Calculated defect formation energy and maximum shift of a host atom of point defects in crystals that contain titanium

Calculated values of defect formation energy and maximum shift of a host atom for 10 point defects in crystals that contain titanium follow. Method: PET-MAD-S 1.6. Program: UPET 0.3.1.

| crystal | crystal structure | defect | defect formation energy (eV) | max. shift of a host atom (Å) |
|---|---|---|---|---|
| Ti5Nb | P6/mmm | Nb-on-Ti antisite (14-fold site), cell of 36 atoms | 0.2 | 0.009 |
| Ti2Al9W | P4/mmm | W-on-Al antisite (site 3 of 4), cell of 24 atoms | 0.4 | 0.049 |
| TiTaAl4 | Amm2 | Ti vacancy, cell of 35 atoms | 2.1 | 0.056 |
| Ti8N5 | P-4m2 | N vacancy (site 3 of 4), cell of 25 atoms | 0.4 | 0.059 |
| Ti3Al8W | Amm2 | Al vacancy (next to 8 Al, 2 Ti and 2 W), cell of 35 atoms | 1.5 | 0.091 |
| ZrHf2TiC2N2 | P4/mmm | Hf vacancy, cell of 31 atoms | 6.4 | 0.144 |
| ZrTi3Si8 | Amm2 | Si vacancy (next to 6 Si, 4 Ti and 2 Zr), cell of 35 atoms | 0.8 | 0.179 |
| TiNbC2 | P4/mmm | B interstitial, cell of 33 atoms | 2.0 | 0.284 |
| TiNbB2 | Amm2 | B interstitial, cell of 29 atoms | 2.5 | 0.419 |
| TiSiC2 | R3m | C interstitial, cell of 29 atoms | 2.8 | 1.152 |

Range of the maximum shift of a host atom: from 0.009 Å for the Nb-on-Ti antisite in Ti5Nb to 1.152 Å for the C interstitial in TiSiC2. In most cases, the defect formation energy is higher where the maximum shift of a host atom is larger. The Si vacancy in ZrTi3Si8 has a larger maximum shift of a host atom than the Ti vacancy in TiTaAl4 (0.179 Å against 0.056 Å). Its defect formation energy is nevertheless lower: 0.8 eV against 2.1 eV. The B interstitial in TiNbC2 compared with the Hf vacancy in ZrHf2TiC2N2 is an exception too. Although the maximum shift of a host atom of the B interstitial in TiNbC2 is larger (0.284 Å against 0.144 Å), its defect formation energy is lower: 2.0 eV against 6.4 eV. Mean maximum shift of a host atom: 0.527 Å for the 3 crystals that contain carbon, 0.123 Å for the rest. Neutral defects only. The reference for exchanged atoms is the pure elements.